The following table contains calculated values: the formation energy and lattice parameter a of 6 crystals of the NiAs type that contain rhodium, obtained with PBE in VASP 6.6.1. The mean atomic mass is not a result of the calculations. It follows directly from the chemical formula.

| crystal | formation energy (eV/atom) | a (Å) | mean atomic mass (u) |
|---|---|---|---|
| RhBi | −0.1463 | 4.18 | 156 |
| RhPb | −0.0471 | 4.11 | 155 |
| RhSn | −0.4452 | 3.96 | 111 |
| RhGe | −0.4630 | 3.66 | 88 |
| CuRh | 0.0815 | 2.67 | 83 |
| CoRh | 0.0654 | 2.66 | 81 |

Sorting the crystals by lattice parameter a gives exactly the same order as sorting them by mean atomic mass, without exception. RhBi shows the largest lattice parameter a in the table (4.18 Å), while the smallest belongs to CoRh (2.66 Å). Consider the series RhGe 3.66 Å, RhSn 3.96 Å, RhPb 4.11 Å. Only one element differs from step to step, each time the next one down its group, and the lattice parameter a becomes larger at each step.